Numerical experiment: bulk modulus, lattice thermal conductivity at 300 K and volume per atom of crystals of space group P3m1

In this experiment 11 crystals of space group P3m1 were calculated with PET-MAD-S 1.6 in UPET 0.3.1, and their bulk modulus, lattice thermal conductivity at 300 K and volume per atom are set out below. Mean atomic masses were obtained from the formulae rather than computed.

| crystal | bulk modulus (GPa) | lattice thermal conductivity at 300 K (W/(m K)) | mean atomic mass (u) | volume per atom (Å³) |
|---|---|---|---|---|
| GaInN2 | 158 | 80 | 53.1 | 13.443 |
| ZnBeS2 | 83 | 29 | 34.6 | 17.006 |
| HfSiC2 | 170 | 71 | 57.6 | 13.083 |
| B3SbAsP | 135 | 159 | 43.3 | 14.403 |
| Al2GaInSb4 | 48 | 15 | 90.7 | 30.682 |
| Al3SbAsP | 64 | 31 | 51.4 | 24.166 |
| Zn4Te2SeS | 55 | 9 | 78.5 | 24.773 |
| In3SbAsP | 53 | 12 | 95.4 | 29.519 |
| Ga3SbAsP | 62 | 21 | 72.8 | 23.880 |
| GaInSbAs | 52 | 10 | 95.3 | 28.798 |
| GaAlAs2 | 67 | 32 | 61.6 | 22.893 |

The lattice thermal conductivity at 300 K and the bulk modulus broadly go together: crystals whose lattice thermal conductivity at 300 K is higher mostly have a higher bulk modulus. Al2GaInSb4 and Zn4Te2SeS do not fit the pattern. With 15 W/(m K), Al2GaInSb4 has a higher lattice thermal conductivity at 300 K than Zn4Te2SeS with 9 W/(m K), yet the bulk modulus of Al2GaInSb4 (48 GPa) is lower than that of Zn4Te2SeS (55 GPa). The highest lattice thermal conductivity at 300 K belongs to B3SbAsP (159 W/(m K)) and the lowest to Zn4Te2SeS (9 W/(m K)). Each step down the group gives a lower value of lattice thermal conductivity at 300 K: B3SbAsP 159 W/(m K), Al3SbAsP 31 W/(m K), Ga3SbAsP 21 W/(m K), In3SbAsP 12 W/(m K).